## Comparing crystals of space group R3 by band gap and volume per atom

The table below lists the band gap and volume per atom of 19 crystals of space group R3, all calculated with RPBE in SIESTA.

\begin{tabular}{lrr}
\hline
crystal & band gap (eV) & volume per atom (Å³) \\
\hline
CoNi3Sn4 & 0.00 & 17.0 \\
YScO3 & 4.28 & 14.2 \\
KNaNb2O6 & 2.45 & 13.5 \\
LaSc3O6 & 4.19 & 13.3 \\
Na2TaNbO6 & 2.55 & 12.7 \\
LaSc2AlO6 & 4.16 & 12.6 \\
YSc2AlO6 & 4.36 & 12.0 \\
Ti2MnCdO6 & 1.68 & 11.9 \\
HfNi2SnO6 & 1.24 & 11.9 \\
AlGaIn2O6 & 1.61 & 11.7 \\
TaNbCu2O6 & 0.70 & 11.6 \\
Sc3AlO6 & 4.30 & 11.3 \\
Li2TaNbO6 & 3.44 & 11.2 \\
HfTiNi2O6 & 1.16 & 11.2 \\
Sc2AlGaO6 & 4.30 & 10.8 \\
ScAl2InO6 & 3.14 & 10.5 \\
Al2GaInO6 & 2.70 & 10.4 \\
Mg2TiSiO6 & 3.30 & 10.1 \\
Al3InO6 & 3.27 & 9.9 \\
\hline
\end{tabular}

Looking down the column, CoNi3Sn4 has the largest volume per atom in the table (17.0 Å³), while Al3InO6 has the smallest (9.9 Å³). Within this table, knowing the volume per atom of a crystal does not help to predict its band gap in any clear way. The 4 crystals that contain indium have a mean volume per atom of 10.6 Å³. For the others, the mean is 12.4 Å³.